**A computational survey of minimum direct gap and mean nearest-neighbour distance in crystals of space group Pbca**

Using r2SCAN within the unnamed code, we calculated the minimum direct gap and mean nearest-neighbour distance of 11 crystals of space group Pbca. The results are collected in the table.

| crystal | minimum direct gap (eV) | mean nearest-neighbour distance (Å) |
|---|---|---|
| CdSb | 0.569 | 2.8274 |
| ZnSb | 0.674 | 2.6602 |
| CdAs | 0.615 | 2.5490 |
| ZnAs | 1.025 | 2.4474 |
| In2O3 | 1.703 | 2.1276 |
| ZrO2 | 4.371 | 2.0572 |
| SnO2 | 2.026 | 2.0450 |
| LaTaO4 | 3.229 | 2.0340 |
| TiO2 | 2.736 | 1.8783 |
| GeO2 | 2.936 | 1.8692 |
| SiO2 | 6.870 | 1.7542 |

The largest mean nearest-neighbour distance in the table, 2.8274 Å, belongs to CdSb, and the smallest, 1.7542 Å, to SiO2. With some exceptions, the crystals with a larger minimum direct gap show a smaller mean nearest-neighbour distance.

This tendency is not without exceptions. Although ZrO2 has the larger minimum direct gap (4.371 eV against 2.736 eV for TiO2), its mean nearest-neighbour distance of 2.0572 Å is larger than that of TiO2, 1.8783 Å. The series SiO2 1.7542 Å, GeO2 1.8692 Å, SnO2 2.0450 Å, which differs only in one element taken from successive periods of the same group, shows a steady increase in mean nearest-neighbour distance.